**Crystals of four elements and their formation energy, density and density of states near the Fermi level**

Each row of the table is one of 14 crystals of four elements. The columns give the formation energy, density and density of states near the Fermi level. These are results of PBEsol calculations in VASP.

| crystal | formation energy (eV/atom) | density (g/cm³) | DOS within 0.2 eV of the Fermi level (states/eV per atom) |
|---|---|---|---|
| CrFeRh4Ge2 (R-3m) | -0.2667 | 10.3 | 1.0 |
| NbV3C2N2 (Pmm2) | -0.7600 | 6.7 | 0.7 |
| Ca3VAs2C (P-6m2) | -0.2663 | 3.7 | 0.6 |
| Ta2Nb3C2N3 (Amm2) | -0.9448 | 10.8 | 0.5 |
| TiFeBi2O6 (C2/m) | -1.6787 | 8.8 | 0.5 |
| Al4Co2NiPt (P4/mmm) | -0.7112 | 8.2 | 0.4 |
| CdHg3TeS3 (Pmm2) | -0.1156 | 8.8 | 0.4 |
| ZnInNiBi (P3m1) | -0.0591 | 9.4 | 0.4 |
| NiCu2Ag3Pb2 (Amm2) | 0.1857 | 11.2 | 0.4 |
| Zr2Nb2C3N (R-3m) | -0.9349 | 7.4 | 0.4 |
| TiTaMoSi6 (P2) | -0.6141 | 6.6 | 0.3 |
| Li4InAgSn2 (R-3m) | -0.3360 | 5.7 | 0.3 |
| Zn4Te2SeS (C2/m) | -0.2848 | 6.6 | 0.3 |
| Hg3SnTe2Se2 (C2/m) | -0.1739 | 9.1 | 0.2 |

- In this table the formation energy and the density of states near the Fermi level show no clear relation.
- CrFeRh4Ge2 and Ca3VAs2C have nearly the same formation energy: -0.2667 eV/atom and -0.2663 eV/atom. Their densities of states near the Fermi level differ clearly: 1.0 states/eV per atom and 0.6 states/eV per atom.
- The mean formation energy is -0.8799 eV/atom for the 3 crystals that contain niobium. It is -0.3928 eV/atom for the others.